The table lists the volume per atom, net spin moment per atom and density of 15 crystals that contain cobalt, calculated with r2SCAN in VASP. The mean atomic mass column is derived from the formula, not from the calculations.

```
crystal              volume per atom (Å³)  net moment per atom (μB)  density (g/cm³)  mean atomic mass (u)
Al6CoAg4Pt (P4/mmm)                  15.0                       0.1            7.795                  70.6
Al5CoNi3Cu (P4mm)                    11.9                       0.1            6.054                  43.3
TiAl8CoNi4 (P2/m)                    13.6                       0.1            4.864                  39.8
CoCuPd2O4 (P2/m)                     10.7                       0.2            7.782                  49.9
NbCo2Ni (P4/mmm)                     11.9                       0.2            9.424                  67.4
CaCo2As2 (I4/mmm)                    16.2                       0.3            6.296                  61.6
Ta2CoO6 (P4_2/mnm)                   11.4                       0.3            8.330                  57.4
AlCoAgRu (F-43m)                     14.0                       0.5            8.721                  73.7
FeCoNi2B2 (Fmm2)                      8.8                       0.7            8.018                  42.3
CoPt4 (I4/m)                         14.7                       0.7           18.958                 167.9
CoCu (NiAs type)                     11.3                       0.9            9.027                  61.2
VCo (CsCl type)                      12.1                       1.0            7.566                  54.9
CoRu (NiAs type)                     12.5                       1.1           10.666                  80.0
Co2Rh (CdI2 type)                    12.1                       1.5           10.093                  73.6
Mn3GaCo4 (I4/mmm)                    11.5                       1.5            8.500                  58.8
```

- The highest density in the table belongs to CoPt4, at 18.958 g/cm³, and the lowest to TiAl8CoNi4, at 4.864 g/cm³.
- As a tendency, the density increases with the mean atomic mass.
- Compared with FeCoNi2B2, CaCo2As2 goes against the tendency. Its mean atomic mass is higher (61.6 u against 42.3 u), but its density is lower (6.296 g/cm³ against 8.018 g/cm³).
- The lower density of CaCo2As2 does not come from lighter atoms, since its atoms are the heavier ones. It comes from the room they take up. The volume per atom is 16.2 Å³ for CaCo2As2 and 8.8 Å³ for FeCoNi2B2. Since density is mass over volume per atom, this settles the comparison.
- The tendency likewise fails for Al6CoAg4Pt and CoCu. With 70.6 u, Al6CoAg4Pt exceeds CoCu (61.2 u) in mean atomic mass, yet the density of Al6CoAg4Pt (7.795 g/cm³) is lower than that of CoCu (9.027 g/cm³).
- The mean atomic mass of Al6CoAg4Pt is higher than that of CoCu. Even so, Al6CoAg4Pt has the lower density. The reason is the volume per atom, which is 15.0 Å³ for Al6CoAg4Pt and 11.3 Å³ for CoCu. This difference in volume outweighs the difference in mass.